### Longitudinal speed of sound and minimum optical phonon frequency of crystals that contain cadmium

The table lists the longitudinal speed of sound and minimum optical phonon frequency of 11 crystals that contain cadmium. All values were calculated with LDA in Quantum ESPRESSO 7.5.

| crystal | structure | longitudinal speed of sound (km/s) | min. optical phonon at Γ (cm⁻¹) |
|---|---|---|---|
| ZnCd2HgTe4 | P-4m2 | 3.30 | 22.16 |
| BeCd2Te2Se | P3m1 | 3.47 | 25.33 |
| ZnCd2HgS4 | P-4m2 | 4.19 | 26.03 |
| ZnCd2Te2Se | P3m1 | 3.48 | 26.27 |
| MgCd2Te2Se | P3m1 | 3.53 | 26.42 |
| CdS | wurtzite | 4.27 | 41.59 |
| CdPb2S3 | P-3m1 | 3.86 | 52.27 |
| Be3CdSe3S | R3m | 5.26 | 86.62 |
| Cd3Pd2 | P-3m1 | 3.98 | 90.21 |
| ZrCdO3 | R-3 | 5.90 | 115.78 |
| Ti3CdC | Pm-3m | 7.19 | 164.24 |

There is a trend in the table. Crystals with a higher longitudinal speed of sound tend to have a higher minimum optical phonon frequency. An exception is ZnCd2HgS4. Its longitudinal speed of sound is higher than that of MgCd2Te2Se, at 4.19 km/s against 3.53 km/s. Its minimum optical phonon frequency is lower, though, at 26.03 cm⁻¹ against 26.42 cm⁻¹.